**Crystals with the zinc-blende structure and their computed band gap and lattice parameter a**

For 10 crystals with the zinc-blende structure, we calculated band gap and lattice parameter a with WC as implemented in SIESTA, and the results are collected below.

\begin{tabular}{lrr}
\hline
crystal & band gap (eV) & a (Å) \\
\hline
SiC & 1.3 & 4.38 \\
AlN & 3.2 & 4.39 \\
GaP & 1.5 & 5.47 \\
AlP & 1.4 & 5.50 \\
AlAs & 1.4 & 5.71 \\
CdS & 1.2 & 5.81 \\
ZrAs & 0.0 & 6.00 \\
AlSb & 1.2 & 6.19 \\
RbO & 0.0 & 6.20 \\
InSb & 0.0 & 6.55 \\
\hline
\end{tabular}

Taking the 4 crystals that contain aluminium on their own gives a mean band gap of 1.8 eV, against 0.7 eV for the others. As a rule, crystals with a larger band gap here have a smaller lattice parameter a, though not every pair follows it. Look at GaP and SiC to see that the rule is not strict: GaP has a larger band gap (1.5 eV against 1.3 eV), but a larger lattice parameter a (5.47 Å against 4.38 Å).